# Calculated Debye temperature and mean nearest-neighbour distance for crystals of space group Pmmm that contain nickel

This table reports calculated Debye temperature and mean nearest-neighbour distance for 9 crystals of space group Pmmm that contain nickel. The calculations used MACE-MPA-0 in MACE.

| crystal | elastic Debye temperature (K) | mean nearest-neighbour distance (Å) |
|---|---|---|
| Fe6Co5Ni | 502.39 | 2.471 |
| Fe3CoNi8 | 510.21 | 2.498 |
| FeNi2Pt | 365.32 | 2.531 |
| Fe3Ni5Pt3Ir | 380.42 | 2.563 |
| Co2Ni4PdPt | 427.74 | 2.584 |
| Fe2CoNi3Pt2 | 410.11 | 2.599 |
| Mn2Ni4AuPd | 378.98 | 2.621 |
| CoNiW2 | 370.82 | 2.640 |
| MnFe2Ni2Pt3 | 360.62 | 2.647 |

In most cases, the mean nearest-neighbour distance is smaller where the Debye temperature is higher. Fe2CoNi3Pt2 and FeNi2Pt depart from this tendency. Fe2CoNi3Pt2 has the higher Debye temperature (410.11 K against 365.32 K), yet its mean nearest-neighbour distance (2.599 Å) is larger than that of FeNi2Pt (2.531 Å). The mean nearest-neighbour distance of MnFe2Ni2Pt3, 2.647 Å, is the largest mean nearest-neighbour distance in the set. At the other end lies Fe6Co5Ni, with 2.471 Å.